# Computed mean nearest-neighbour distance, density of states near the Fermi level and formation energy in crystals of space group Cmmm

This table holds the mean nearest-neighbour distance, density of states near the Fermi level and formation energy of 15 crystals of space group Cmmm. All values were computed in VASP at the r2SCAN level.

| crystal | mean nearest-neighbour distance (Å) | DOS within 0.2 eV of the Fermi level (states/eV per atom) | formation energy (eV/atom) |
|---|---|---|---|
| HfTi3N4 | 2.148 | 0.4 | -1.953 |
| ZrTi3N4 | 2.139 | 0.4 | -1.928 |
| ZrTa2NbN4 | 2.216 | 0.4 | -1.278 |
| ZrMoS4 | 2.430 | 0.8 | -1.028 |
| YScGa2N4 | 2.230 | 0.1 | -0.969 |
| HfTaNb2C4 | 2.243 | 0.3 | -0.848 |
| TiSnS4 | 2.444 | 0.1 | -0.845 |
| Al3Pd5 | 2.593 | 0.3 | -0.844 |
| ZrTa3C4 | 2.241 | 0.3 | -0.835 |
| Ta3NbC4 | 2.228 | 0.3 | -0.721 |
| Pt2PbO3 | 2.139 | 0.4 | -0.431 |
| TiWSi4 | 2.619 | 0.3 | -0.339 |
| HfWSi4 | 2.669 | 0.3 | -0.252 |
| V3Ga | 2.570 | 0.9 | -0.126 |
| TiMo3 | 2.710 | 0.8 | -0.060 |

On the whole, the formation energy rises with the mean nearest-neighbour distance: where the mean nearest-neighbour distance is larger, the formation energy tends to be higher too. Compare ZrMoS4 and Pt2PbO3: the mean nearest-neighbour distance is 2.430 Å for ZrMoS4 and 2.139 Å for Pt2PbO3, while the formation energy is -1.028 eV/atom and -0.431 eV/atom. So here the larger mean nearest-neighbour distance goes with the lower formation energy. The highest formation energy in the set belongs to TiMo3 at -0.060 eV/atom, the lowest to HfTi3N4 at -1.953 eV/atom.